## Work function and density of states near the Fermi level of films that contain silicon

Here we look at 8 films that contain silicon. The table shows their work function and density of states near the Fermi level. We calculated these values with PBEsol, using Quantum ESPRESSO.

```
crystal             crystal structure                     film  work function (eV)  DOS within 0.2 eV of the Fermi level (states/eV per atom)
V2SiC(11-20)                     R-3m                    4.3 Å                3.98                                                       0.58
Ta2NbSi6(001)                    C222                   19.7 Å                4.24                                                       0.57
ZrSi(001)                        Pnma                   10.6 Å                3.94                                                       0.69
Nb3V2W3Si6Ge4(100)                  –   12 Å, V at the surface                4.08                                                       0.66
Ti2SiGe(010)                     C2/m                    5.5 Å                4.12                                                       0.93
NiSi(100)                           –  10 Å, Si at the surface                4.88                                                       0.43
CoSi2(110)                          –  11 Å, Si at the surface                4.94                                                       0.45
PdSi(100)                        Pnma                    5.6 Å                5.03                                                       0.44
```

Let us start with the work function. PdSi(100) has the largest work function in the table, at 5.03 eV. ZrSi(001) has the smallest, at 3.94 eV. There is a tendency in the table. Crystals with a larger work function generally show a lower density of states near the Fermi level. It holds for most crystals, but not necessarily for all. Not every crystal follows this trend. Compare Ti2SiGe(010) with V2SiC(11-20). Ti2SiGe(010) has the larger work function of the two, 4.12 eV against 3.98 eV. Yet its density of states near the Fermi level is higher, 0.93 states/eV per atom against 0.58 states/eV per atom. Look at Nb3V2W3Si6Ge4(100) and Ti2SiGe(010). They nearly share the same work function: 4.08 eV against 4.12 eV. But the density of states near the Fermi level of Nb3V2W3Si6Ge4(100) is 0.66 states/eV per atom, while that of Ti2SiGe(010) is 0.93 states/eV per atom.